Here are 8 point defects in crystals that contain oxygen. For each I give the maximum atomic spin moment and gap between filled and empty levels as I calculated them at the HSE06 level with VASP. Before these calculations I had relaxed the crystal structures with PBE.

| crystal | crystal structure | defect | max. spin moment of an atom (μB) | gap between filled and empty levels (eV) |
|---|---|---|---|---|
| SnSiO4 | P-42_1m | Sn vacancy, cell of 23 atoms | 0.67 | 0.9 |
| Zr3GeO8 | I-42m | Zr vacancy (8-fold site), cell of 23 atoms | 0.64 | 0.2 |
| HfSn3O8 | Pmmm | Sn vacancy (site 1 of 3), cell of 23 atoms | 0.59 | 0.8 |
| ZnAlGaO4 | R3m | 25% N | 0.57 | 1.0 |
| AlGaCu2O4 | P-3m1 | Hg-doped, cell of 32 atoms | 0.26 | 0.6 |
| Zr3HfO8 | Amm2 | Li interstitial, cell of 25 atoms | 0.14 | 0.5 |
| Rb2Sn2O3 | R-3m | Ba-doped, cell of 28 atoms | 0.04 | 0.0 |
| K2CaC2O6 | R-3m | Ba-doped, cell of 44 atoms | 0.01 | 0.0 |

There is a loose tendency for crystals with a larger maximum atomic spin moment to have a larger gap between filled and empty levels too. One case that goes against this is the Zr vacancy in Zr3GeO8 and ZnAlGaO4 with 25% N: the Zr vacancy in Zr3GeO8 has the larger maximum atomic spin moment of the two (0.64 μB against 0.57 μB), yet its gap between filled and empty levels of 0.2 eV is smaller than the 1.0 eV of ZnAlGaO4 with 25% N.